In VASP 6.6.1, with PBE, the volume per atom and density were calculated for 15 crystals of two elements, and the table reports the results.

```
crystal              volume per atom (Å³)  density (g/cm³)
Rb3Ag (P-6m2)                       70.31             2.15
Si2Sb (Cccm)                        30.83             3.19
CsSc2 (P6/mmm)                      35.17             3.51
Ba8H (F-43m)                        57.40             3.54
Ga3P2 (P-3m1)                       20.06             4.49
AlAs3 (P6_322)                      21.94             4.76
BaTe (Imm2)                         44.55             4.94
Ga3Sb (P-3m1)                       23.64             5.81
SnTe (Fd-3m)                        28.68             7.13
SrPb2 (cubic Laves)                 35.99             7.72
TlB (I4/mmm)                        17.38            10.28
TiTa (Cmme)                         17.81            10.67
TaI (R-3m)                          23.58            10.84
Hf5F (P4/mmm)                       20.16            12.51
Ir4Ru (I4/m)                        14.36            20.12
```

Of all entries, Ir4Ru shows the highest density and Rb3Ag the lowest, with 20.12 g/cm³ and 2.15 g/cm³ respectively. Crystals with a larger volume per atom mostly have a lower density.

An exception is SrPb2 against Ga3P2: SrPb2 has the larger volume per atom of the two (35.99 Å³ against 20.06 Å³), yet its density of 7.72 g/cm³ is higher than that of Ga3P2 (4.49 g/cm³). Heavier atoms explain the result. With a mean atomic mass of 167 u against 54 u for Ga3P2, SrPb2 is denser even though each atom takes up more room. Although the volume per atom of Ga3P2 (20.06 Å³) is close to that of Hf5F (20.16 Å³), the densities are clearly apart, 4.49 g/cm³ and 12.51 g/cm³. As volumes from PBE are usually slightly larger than measured, the resulting densities are usually slightly too low.